Listed here are 19 films with (11-20) faces together with their electron affinity, ionisation energy and minimum direct gap. The calculations used PBE+D3 as implemented in GPAW. The structures used here had earlier been relaxed with PBEsol.

| crystal | crystal structure | film | electron affinity (eV) | ionisation energy (eV) | minimum direct gap (eV) |
|---|---|---|---|---|---|
| MgGeN2(11-20) | P3m1 | 9.6 Å | 3.92 | 4.8 | 0.876 |
| ZnGeAsP(11-20) | R3m | 7.8 Å | 4.58 | 5.0 | 0.731 |
| AlGa2SbP2(11-20) | P3m1 | 4.0 Å | 3.46 | 5.2 | 1.857 |
| Cd2H2BrClO2(11-20) | P3m1 | 9.2 Å | 4.03 | 6.7 | 2.763 |
| CdZnS2(11-20) | P3m1 | 3.9 Å | 3.42 | 6.1 | 2.724 |
| Ca2SbCl(11-20) | P3m1 | 9.2 Å | 2.75 | 4.1 | 1.310 |
| HgZnTe2(11-20) | P3m1 | 6.7 Å | 3.68 | 5.3 | 1.613 |
| Zn2TeSe(11-20) | P3m1 | 4.1 Å | 3.01 | 5.7 | 2.741 |
| GaInP2(11-20) | P3m1 | 6.0 Å | 4.42 | 5.5 | 1.410 |
| Zn2TeS(11-20) | P3m1 | 8.1 Å | 3.44 | 5.5 | 2.021 |
| GaAlSb2(11-20) | R3m | 4.3 Å | 3.76 | 5.0 | 1.386 |
| SiC(11-20) | wurtzite | 4.6 Å, H-capped | 1.85 | 5.5 | 3.682 |
| Hg2AsI(11-20) | R3m | 9.0 Å | 3.73 | 5.1 | 1.414 |
| GaInBP3(11-20) | P3m1 | 7.5 Å | 4.21 | 5.1 | 1.068 |
| AlP(11-20) | wurtzite | 5.8 Å | 4.37 | 5.7 | 1.518 |
| In2SbP(11-20) | R3m | 8.8 Å | 3.89 | 4.8 | 0.949 |
| GaIn2P3(11-20) | P3m1 | 8.1 Å | 3.85 | 5.2 | 1.600 |
| AlGaInP3(11-20) | P3m1 | 4.0 Å | 3.72 | 5.7 | 2.071 |
| AlGa2P3(11-20) | P3m1 | 5.8 Å | 5.01 | 5.4 | 0.601 |

The minimum direct gap is largest for SiC(11-20) and smallest for AlGa2P3(11-20), at 3.682 eV and 0.601 eV respectively. On the whole, ionisation energy follows minimum direct gap: where the minimum direct gap is larger, the ionisation energy tends to be higher. Compare GaAlSb2(11-20) with AlGa2P3(11-20). GaAlSb2(11-20) has the larger minimum direct gap, 1.386 eV against 0.601 eV, and still its ionisation energy of 5.0 eV is lower than the 5.4 eV of AlGa2P3(11-20).